**Computed formation energy and lattice parameter a of crystals of the CsCl type**

Here we turn to 7 crystals of the CsCl type. Their formation energy and lattice parameter a, as listed in the table, come from calculations with SevenNet-0 performed in SevenNet.

| crystal | formation energy (eV/atom) | a (Å) |
|---|---|---|
| ZnAg | -0.053 | 3.194 |
| YSi | -0.607 | 3.550 |
| GaSn | 0.040 | 3.628 |
| InSn | 0.024 | 3.800 |
| BaCa | -0.015 | 4.701 |
| AlSn | 0.150 | 3.572 |
| LiNi | 0.092 | 2.779 |

Ordering the crystals by formation energy does not bring any clear order into their values of lattice parameter a. The lattice parameter a ranges from 2.779 Å for LiNi to 4.701 Å for BaCa. The series AlSn 3.572 Å, GaSn 3.628 Å, InSn 3.800 Å descends one group of the periodic table, and the lattice parameter a increases steadily along it.